This table covers 15 crystals that contain manganese. For each, it gives the maximum atomic spin moment, density, volume per atom and degree of spin polarisation near the Fermi level. We calculated them with LDA in SIESTA.

```
crystal,structure,max. spin moment of an atom (μB),density (g/cm³),volume per atom (Å³),degree of spin polarisation (%)
Mn6AlSnC2,P4/mmm,1.1,7.69,10.777,37.36
MnZn3Be3Co,P-4m2,1.7,6.91,10.127,10.83
MnAu2,I4/mmm,3.7,15.89,15.632,2.25
MnCr3Se4,P2/m,3.5,6.61,16.535,14.53
RbMn2AsSe,I-4m2,3.9,4.54,25.548,43.29
MnBe2Co,Heusler,2.4,6.33,8.655,20.52
MnCoB2,I-4m2,1.3,7.35,7.656,41.71
RbMnTe2,I-4m2,3.9,5.23,31.383,95.14
Mn3Ge,Cu3Au type,1.6,8.71,11.313,66.58
Mn2AuPd,Heusler,3.8,11.75,14.596,53.79
MnSi,zinc blende,2.2,3.85,17.924,38.85
MnSi,P2_13,0.7,6.32,10.905,13.86
MnFe,CsCl type,1.6,8.89,10.342,51.08
Mn4Te3Se,Pm-3m,4.2,6.97,20.301,49.96
VMnBi2Br2,Pm,3.6,7.89,23.975,5.44
```

Crystals with a larger maximum atomic spin moment mostly have a larger volume per atom as well. An exception is MnBe2Co. Its maximum atomic spin moment of 2.4 μB is larger than the 0.7 μB of MnSi (P2_13). Its volume per atom of 8.655 Å³ is smaller than the 10.905 Å³ of MnSi (P2_13). Mn2AuPd likewise goes against the tendency when set beside MnSi (zinc blende). Its maximum atomic spin moment of 3.8 μB exceeds the 2.2 μB of MnSi (zinc blende). However, the volume per atom of Mn2AuPd is smaller: 14.596 Å³, against 17.924 Å³ for MnSi (zinc blende). RbMnTe2 has the largest volume per atom in the table, 31.383 Å³. MnCoB2 has the smallest, 7.656 Å³. The mean volume per atom is 8.813 Å³ for the 3 crystals that contain cobalt. It is 17.436 Å³ for the remaining ones.